We consider 12 point defects in crystals that contain germanium. Their change in volume per atom and distance to the site's neighbours, given in the table, are results of PBEsol calculations carried out in GPAW.

```
crystal,crystal structure,defect,change in volume (%),mean distance to neighbours (Å)
SiGeO4,Cmmm,"Bi-doped, cell of 24 atoms",10.3,2.12
Ge3Sn,P-6m2,25% Bi,2.5,2.81
SiGe3,P6_3mc,"16.7% Al, −1.6% biaxial strain in the (0001) plane",2.4,2.47
Co8Si7Ge,R3,"Pt-doped, cell of 32 atoms",2.0,2.61
SiGe7,P-4m2,"In-doped, cell of 32 atoms",1.4,2.56
SiGe,Cm,"16.7% As, −1% biaxial strain in the (10-10) plane",0.8,2.44
Si5Ge3,Pmm2,"Bi-doped, +1.5% biaxial strain in the (001) plane, cell of 32 atoms",0.8,2.66
Ge2TeSe,Cm,"11.1% Bi, −1% biaxial strain in the (010) plane",0.0,2.94
SiGe5Sn2,P3m1,12.5% In,-0.1,2.56
Ge,P6_3/mmc,3.12% Ga,-0.3,2.44
BeGeAsP,R3m,14.3% S,-0.6,2.21
GeSn,zinc blende,12.5% Al,-2.6,2.50
```

The distance to the site's neighbours is largest for Ge2TeSe with 11.1% Bi, which reaches 2.94 Å, and smallest for Bi-doped SiGeO4, which has 2.12 Å. In this table, the change in volume per atom and the distance to the site's neighbours show no clear relation to each other.